# Films that contain silicon: computed ionisation energy, electron affinity and minimum direct gap

Listed here are the ionisation energy, electron affinity and minimum direct gap of 14 films that contain silicon. All values were obtained from PW91 calculations run in GPAW. Prior to these calculations, the geometries were relaxed using another method, PBE.

| crystal | crystal structure | film | ionisation energy (eV) | electron affinity (eV) | minimum direct gap (eV) |
|---|---|---|---|---|---|
| SiO2(001) | P4_12_12 | 10.6 Å | 7.913 | 3.8 | 4.095 |
| SiGeO4(110) | C222_1 | 10.2 Å | 8.401 | 4.4 | 4.046 |
| Si3N4(0001) | P6_3/m | 5.9 Å | 6.203 | 3.9 | 2.266 |
| SiGe(110) | zinc blende | 4.0 Å, H-capped | 4.992 | 2.7 | 2.265 |
| Si15Sb2N18(0001) | – | 7 Å, Sb at the surface | 5.258 | 3.8 | 1.544 |
| Si15As2N18(0001) | – | 7 Å, As at the surface | 5.378 | 4.2 | 1.270 |
| Si5Sn(11-20) | P3m1 | 8.0 Å, H-capped | 4.768 | 3.6 | 1.211 |
| ZnSiP2(110) | I-42d | 13.4 Å | 5.599 | 4.7 | 1.055 |
| SiSn(11-20) | R-3m | 8.5 Å, H-capped | 4.458 | 3.6 | 0.983 |
| TiSiO4(100) | Cmmm | 15.7 Å | 7.575 | 6.6 | 0.937 |
| Si3Ge4C(11-20) | P3m1 | 3.8 Å | 4.792 | 4.3 | 0.562 |
| Cd2Si2As3P(11-20) | – | 8 Å, P at the surface | 4.941 | 4.5 | 0.543 |
| CdSiAs2(11-20) | – | 8 Å, As at the surface | 4.815 | 4.5 | 0.513 |
| Cd2Si2BiAs3(11-20) | – | 8 Å, Bi at the surface | 4.303 | 4.1 | 0.411 |

Minimum direct gap and ionisation energy follow each other loosely: the crystals with a larger minimum direct gap are mostly those with a higher ionisation energy. Exceptions exist, such as SiGe(110) compared with TiSiO4(100). The minimum direct gap of SiGe(110) (2.265 eV) is larger than that of TiSiO4(100) (0.937 eV), but its ionisation energy (4.992 eV) is lower than 7.575 eV.

Of all entries, SiO2(001) has the largest minimum direct gap, at 4.095 eV, while Cd2Si2BiAs3(11-20) has the smallest minimum direct gap, at 0.411 eV. When only the 3 crystals that contain oxygen are considered, the mean minimum direct gap is 3.026 eV. The rest average 1.148 eV.